**Crystals of space group I-4m2: mean nearest-neighbour distance, formation energy and density**

We worked through 12 crystals of space group I-4m2 in the unnamed code, computing the mean nearest-neighbour distance, formation energy and density of each with LDA, and the results went into the table below. We should keep in mind that calculations of this kind do not settle whether all of these crystals can be made. Some are known only on paper.

| crystal | mean nearest-neighbour distance (Å) | formation energy (eV/atom) | density (g/cm³) |
|---|---|---|---|
| Sc2SeS2 | 2.48 | −1.714 | 3.39 |
| FeO | 1.88 | −1.064 | 5.85 |
| Li2FeNiO4 | 1.89 | −1.707 | 5.18 |
| SrVNiAs2 | 2.54 | −0.744 | 6.31 |
| ZrHfSi2O8 | 1.70 | −3.540 | 5.94 |
| Si12SnC3 | 2.07 | 0.338 | 3.13 |
| Mn2SeO | 2.10 | −0.599 | 6.99 |
| SrTaNiAs2 | 2.62 | −0.663 | 8.16 |
| YNbSiGeO8 | 1.75 | −2.971 | 5.10 |
| SrNiWAs2 | 2.58 | −0.466 | 8.40 |
| ThHfSi2O8 | 1.73 | −3.564 | 7.00 |
| VO | 1.92 | −1.898 | 5.60 |

We saw formation energy follow mean nearest-neighbour distance in the main, so that a larger mean nearest-neighbour distance usually went with a higher formation energy. One exception was SrVNiAs2 against Si12SnC3. SrVNiAs2 had the larger mean nearest-neighbour distance (2.54 Å against 2.07 Å), yet its formation energy was lower, −0.744 eV/atom against 0.338 eV/atom. The highest formation energy in the table belonged to Si12SnC3 (0.338 eV/atom), and the lowest formation energy belonged to ThHfSi2O8 (−3.564 eV/atom).